Ionisation energy, electron affinity and band gap of films with (010) faces

The table below lists the ionisation energy, electron affinity and band gap of 10 films with (010) faces, all calculated with SCAN in VASP. Before these calculations, all structures had been relaxed with PBEsol.

| crystal | crystal structure | film | ionisation energy (eV) | electron affinity (eV) | band gap (eV) |
|---|---|---|---|---|---|
| GaInN2(010) | Cm | 8.4 Å | 5.694 | 4.7 | 1.02 |
| HfO2(010) | P2_1/c | 7.8 Å | 3.935 | 1.6 | 2.29 |
| BaS2(010) | C2/c | 4.7 Å | 5.480 | 3.1 | 2.38 |
| GeSnN2(010) | Ima2 | 3.8 Å | 5.181 | 4.1 | 1.04 |
| TiO2(010) | P2_1/c | 7.3 Å | 6.006 | 3.7 | 2.28 |
| KIO3(010) | P2_1/m | 9.6 Å | 6.708 | 3.0 | 3.72 |
| CsI3(010) | Pnma | 6.8 Å | 5.978 | 3.8 | 2.22 |
| YIn2N3(010) | Immm | 9.6 Å | 4.130 | 3.4 | 0.74 |
| GaIn3N4(010) | Cm | 6.9 Å | 5.626 | 4.7 | 0.88 |
| AlGa2In2As5(010) | Cm | 8.2 Å | 5.239 | 3.9 | 1.35 |

- As a rough rule in this table, the band gap is smaller for crystals whose electron affinity is larger, although not every pair follows it.
- One pair that goes against the trend is GeSnN2(010) and YIn2N3(010). The electron affinity is 4.1 eV for GeSnN2(010) and 3.4 eV for YIn2N3(010), while the band gap is 1.04 eV and 0.74 eV, so the band gap of GeSnN2(010) is larger despite its larger electron affinity.
- Splitting the table, the 3 crystals that contain oxygen come to a mean electron affinity of 2.8 eV, and the others to 4.0 eV.